# Computed values of volume per atom and minimum optical phonon frequency for crystals of three elements

The following table gives the calculated volume per atom and minimum optical phonon frequency of 8 crystals of three elements. The calculations were carried out with revPBE in SIESTA.

```
crystal         structure  volume per atom (Å³)  min. optical phonon at Γ (cm⁻¹)
KBiS2                R-3m                29.119                            67.99
BaSnO3   cubic perovskite                15.078                           112.26
HgAs2O6             P-31m                12.405                            87.10
GaAlSb2              P3m1                31.105                            46.58
CdZnS2               P3m1                24.147                            52.95
TlBiS2               R-3m                29.095                            35.50
MnAs2O6             P-31m                11.207                           145.03
MgSnN2               P3m1                15.083                           130.26
```

The volume per atom ranges from 11.207 Å³ for MnAs2O6 to 31.105 Å³ for GaAlSb2. As a rule, though not without exceptions, the crystals with the larger volumes per atom are those with the lower minimum optical phonon frequencies. Comparison of MgSnN2 with HgAs2O6 shows a departure from this pattern. The volume per atom of MgSnN2 is larger (15.083 Å³ compared with 12.405 Å³), whereas its minimum optical phonon frequency is higher (130.26 cm⁻¹ compared with 87.10 cm⁻¹). The mean volume per atom is 12.897 Å³ among the 3 crystals that contain oxygen and 25.710 Å³ among the remaining ones.